### Table of densities of states near the Fermi level for crystals of space group P4/mmm that contain oxygen

I ran LDA calculations in VASP for 13 crystals of space group P4/mmm that contain oxygen and collected their densities of states near the Fermi level in the table below. All structures used here had already been relaxed with r2SCAN. Mean atomic mass is fixed by the formula, so it is not a result of these calculations.

```
crystal    mean atomic mass (u)  DOS within 0.2 eV of the Fermi level (states/eV per atom)
Sr2TiNbO6                  41.2                                                      0.210
BaYFe2O5                   46.4                                                      0.513
Al2SnPbO6                  47.6                                                      0.243
Sr2NbSnO6                  48.3                                                      0.345
Ba2VInO6                   53.6                                                      0.088
Sr2HfNbO6                  54.3                                                      0.230
Ba2NbRuO6                  56.5                                                      0.414
Ba2HfNbO6                  64.2                                                      0.220
SrTiBi2O6                  64.9                                                      0.837
Ba2NbBiO6                  67.3                                                      0.121
BaSrPb2O6                  73.5                                                      0.375
HfNbPb2O6                  78.2                                                      0.373
NbPb2BiO6                  81.2                                                      0.214
```

Knowing the mean atomic mass of a crystal in this set tells me little about its density of states near the Fermi level. Ba2HfNbO6 and SrTiBi2O6 differ little in mean atomic mass (64.2 u versus 64.9 u) and clearly in density of states near the Fermi level (0.220 states/eV per atom versus 0.837 states/eV per atom). The density of states near the Fermi level ranges from 0.088 states/eV per atom for Ba2VInO6 to 0.837 states/eV per atom for SrTiBi2O6.